## Computed defect formation energy and gap between filled and empty levels across niobium interstitials

Below are 9 niobium interstitials with their defect formation energy and gap between filled and empty levels, as calculated using VASP 6.6.1 with PBEsol.

```
crystal    crystal structure                                                                    defect  defect formation energy (eV)  gap between filled and empty levels (eV)
TaNbO5                  Amm2  Nb interstitial, +1% biaxial strain in the (001) plane, cell of 29 atoms                          1.37                                     0.000
LiNbO3                   R-3                                         Nb interstitial, cell of 41 atoms                          1.89                                     0.087
LaNbO4                I4_1/a                                         Nb interstitial, cell of 25 atoms                          2.60                                     0.173
Ta3NbO10                Amm2                                         Nb interstitial, cell of 29 atoms                          2.65                                     0.030
YScNb2O8                  P2                                         Nb interstitial, cell of 25 atoms                          2.84                                     0.035
Y2TaNbO8                  C2                                         Nb interstitial, cell of 25 atoms                          3.17                                     0.145
Na2TaNbO6                 C2                                         Nb interstitial, cell of 31 atoms                          3.31                                     0.431
Li7NbO6                   R3                                         Nb interstitial, cell of 29 atoms                          3.32                                     0.000
YNbGe2O8                 I-4                                         Nb interstitial, cell of 25 atoms                          3.33                                     0.000
```

Gap between filled and empty levels and defect formation energy do not appear to be related in any clear way here.